Calculated elastic constant C44 and Young's modulus for crystals of four elements

We look at 16 crystals of four elements. Their elastic constant C44 and Young's modulus were calculated with PBEsol. The code was SIESTA 5.4.2.

```
crystal	structure	C44 (GPa)	Young's modulus (GPa)
Rb2NaYCl6	Fm-3m	7.0	28
Cs2YAgCl6	Fm-3m	8.9	30
Cs2NaYCl6	Fm-3m	9.4	32
Cd8Te4SeS3	P3m1	9.9	34
ZnHgTeSe	R3m	14.0	40
InCuTeS	R3m	15.8	38
NbCu3Te3Se	R3m	21.2	55
SrCaNCl	R3m	32.6	91
MgGeSeS	R3m	44.6	98
MgSnPbS3	P3m1	48.2	88
Ba2YBiO6	Fm-3m	61.3	185
Ba2YTaO6	Fm-3m	70.8	218
Ba2ZrTaO6	P4/mmm	82.0	253
Ba2TiPbO6	Fm-3m	83.3	224
Sc2AlGaO6	R3	84.1	225
TiAlFeCo	F-43m	146.0	349
```

The Young's modulus ranges from 28 GPa for Rb2NaYCl6 to 349 GPa for TiAlFeCo. Compare Young's modulus and elastic constant C44. In most cases, the crystal with the higher Young's modulus also has the higher elastic constant C44. The tendency does not hold for ZnHgTeSe and InCuTeS. The Young's modulus is 40 GPa for ZnHgTeSe and 38 GPa for InCuTeS. The elastic constant C44 is 14.0 GPa for ZnHgTeSe and 15.8 GPa for InCuTeS, so lower for ZnHgTeSe.

Calculations of this kind leave one question open: can all these crystals be made? Some exist only on paper.